**Net spin moment per atom and degree of spin polarisation near the Fermi level of crystals of three elements**

For 12 crystals of three elements, the table gives the net spin moment per atom and degree of spin polarisation near the Fermi level as calculated in FLEUR MaX-R8.1 at the WC level. The crystal structures were relaxed with PBE before these calculations.

```
crystal   structure  net moment per atom (μB)  degree of spin polarisation (%)
Fe4CoNi2       R-3m                       2.0                               72
SmGa3Pt       I-4m2                       1.2                               82
ScHf2V         Pmm2                       0.2                               22
CrFeAs2       P-3m1                       0.6                               39
MnGa2Mo      P2_1/m                       0.6                                8
AlFe2Mo     Heusler                       0.2                               84
Ni4PdPt        R-3m                       0.3                               33
AlCo2Cu      P4/mmm                       0.3                               73
GdGa2Ni        Cmmm                       1.8                                5
V3C2F         P-4m2                       0.3                               17
Cr6CoCu       P-6m2                       0.1                               12
Mn3Co2Ni     P4/mmm                       2.1                               58
```

The net spin moment per atom ranges from 0.1 μB for Cr6CoCu to 2.1 μB for Mn3Co2Ni. In this table the degree of spin polarisation near the Fermi level and the net spin moment per atom show no clear relation. For the 4 entries that contain nickel, the mean net spin moment per atom comes to 1.6 μB. The other entries average 0.4 μB.